Crystals that contain silicon, formation energy, density and mean nearest-neighbour distance

The 6 crystals that contain silicon in the table are listed with their formation energy, density and mean nearest-neighbour distance. These were obtained from calculations with LDA in SIESTA. The mean atomic mass requires no calculation beyond the formula.

| crystal | formation energy (eV/atom) | density (g/cm³) | mean nearest-neighbour distance (Å) | mean atomic mass (u) |
|---|---|---|---|---|
| TiNbSi2 (Cmmm) | −0.503 | 5.6 | 2.55 | 49 |
| Pd2PtIrSi4 (Pm) | −0.714 | 10.4 | 2.40 | 89 |
| Mn2CrSi (Heusler) | −0.414 | 7.6 | 2.38 | 47 |
| NiSi (zinc blende) | 0.303 | 4.5 | 2.19 | 43 |
| W2Si3C5 (I-4m2) | 0.182 | 7.6 | 1.92 | 51 |
| SiN2O7 (P6_3/m) | −0.796 | 3.0 | 1.41 | 17 |

The highest formation energy belongs to NiSi (0.303 eV/atom), the lowest formation energy to SiN2O7 (−0.796 eV/atom). In this table, the formation energy and the density show no clear relation.